**Overview of the maximum atomic spin moment and gap between filled and empty levels of point defects in crystals that contain zirconium**

I computed the maximum atomic spin moment and gap between filled and empty levels of 6 point defects in crystals that contain zirconium at the PW91 level with SIESTA 5.4.2, and the table below summarizes the values. All calculations used structures that had previously been relaxed with PBE.

```
crystal        crystal structure                                      defect  max. spin moment of an atom (μB)  gap between filled and empty levels (eV)
Zr2HfTiSi4O16                 C2  Si vacancy (site 1 of 3), cell of 23 atoms                             0.675                                     0.580
ZrHf3O8                    P-4m2                   V-doped, cell of 24 atoms                             0.998                                     0.066
ZrHfTi2O8                  I-4m2  Ti vacancy (site 2 of 2), cell of 35 atoms                             0.761                                     0.218
Zr3HfO8                    P-4m2                  Nb-doped, cell of 48 atoms                             0.743                                     0.000
Zr2HfTiO8                     Pm           Li interstitial, cell of 25 atoms                             0.713                                     0.110
ZrHfSi2O8                    I-4                Zr vacancy, cell of 59 atoms                             0.461                                     0.234
```

The maximum atomic spin moment ranges from 0.461 μB for the Zr vacancy in ZrHfSi2O8 to 0.998 μB for V-doped ZrHf3O8. In general, the gap between filled and empty levels is smaller where the maximum atomic spin moment is larger, though not in every case. The tendency does not hold for the Si vacancy in Zr2HfTiSi4O16 and the Zr vacancy in ZrHfSi2O8. The maximum atomic spin moment of the Si vacancy in Zr2HfTiSi4O16 is larger (0.675 μB, against 0.461 μB for the Zr vacancy in ZrHfSi2O8). Its gap between filled and empty levels is larger (0.580 eV, against 0.234 eV).